## Calculated maximum atomic spin moment and maximum gap near the Fermi level across point defects in crystals that contain magnesium

For 10 point defects in crystals that contain magnesium, the table reports maximum atomic spin moment and maximum gap near the Fermi level. All entries come from WC calculations run in SIESTA. All crystal structures had been relaxed with PBE before these calculations.

| crystal | crystal structure | defect | max. spin moment of an atom (μB) | max. gap near the Fermi level (eV) |
|---|---|---|---|---|
| Mg7ZnO8 | P2/m | Mg vacancy (site 2 of 5), cell of 31 atoms | 0.3 | 3.537 |
| Sr2Li2Mg2O5 | P-3m1 | Sr vacancy, cell of 32 atoms | 0.2 | 3.596 |
| Mg2As2O7 | C2/m | Si-doped, cell of 33 atoms | 0.4 | 2.880 |
| MgZnO2 | P3m1 | Mg vacancy, −1% biaxial strain in the (0001) plane, cell of 35 atoms | 0.3 | 1.821 |
| Ba2MgB6O12 | R-3 | Na-doped, cell of 42 atoms | 0.2 | 5.088 |
| MgZn2O3 | P3m1 | Au-doped, +0.75% biaxial strain in the (0001) plane, cell of 24 atoms | 0.4 | 0.457 |
| MgZnSe2 | P3m1 | Zn vacancy, cell of 35 atoms | 0.4 | 1.581 |
| Mg4SiGeO8 | P3m1 | Mg vacancy (site 1 of 2), cell of 27 atoms | 0.4 | 3.521 |
| MgSbF5 | P2_1/c | Fe-doped, cell of 28 atoms | 3.7 | 2.173 |
| Na2MgSiO4 | Pc | Na vacancy (site 2 of 2), cell of 31 atoms | 0.1 | 3.743 |

Crystals with a larger maximum gap near the Fermi level mostly have a smaller maximum atomic spin moment, though there are exceptions. For the Mg vacancy in Mg4SiGeO8 (maximum gap near the Fermi level 3.521 eV, maximum atomic spin moment 0.4 μB) and the Mg vacancy in MgZnO2 (maximum gap near the Fermi level 1.821 eV, maximum atomic spin moment 0.3 μB), the tendency fails: the larger maximum gap near the Fermi level belongs to the Mg vacancy in Mg4SiGeO8, yet its maximum atomic spin moment is larger.

Na-doped Ba2MgB6O12 has the largest maximum gap near the Fermi level in the table, at 5.088 eV, and Au-doped MgZn2O3 the smallest, at 0.457 eV. Mean maximum gap near the Fermi level: 1.849 eV for the 4 crystals that contain zinc, 3.500 eV for the others.